Comparing films with (11-20) faces by ionisation energy, electron affinity and minimum direct gap

For each of 6 films with (11-20) faces, the table gives the ionisation energy, electron affinity and minimum direct gap, computed with revPBE+D3(BJ) using the Quantum ESPRESSO 7.5 code. Each structure had first been relaxed with PBE, a separate method from that used for the calculations themselves.

```
crystal             crystal structure                    film  ionisation energy (eV)  electron affinity (eV)  minimum direct gap (eV)
Zn2SeS(11-20)                    P3m1                   9.9 Å                   5.815                     3.6                     2.24
ZnSe(11-20)                  wurtzite                  10.1 Å                   5.714                     3.7                     2.02
Mg2Zn2HgTe5(11-20)                R3m                   9.0 Å                   5.327                     3.7                     1.60
MgSnTeC(11-20)                      –  8 Å, Te at the surface                   4.452                     4.2                     0.39
In2SbP(11-20)                     R3m                   8.9 Å                   4.772                     3.9                     0.90
MgZnO2(11-20)                   P-6m2                   8.8 Å                   4.817                     3.3                     2.36
```

Where the minimum direct gap is larger, the electron affinity is usually smaller. The minimum direct gap spans the range from 0.39 eV for MgSnTeC(11-20) to 2.36 eV for MgZnO2(11-20).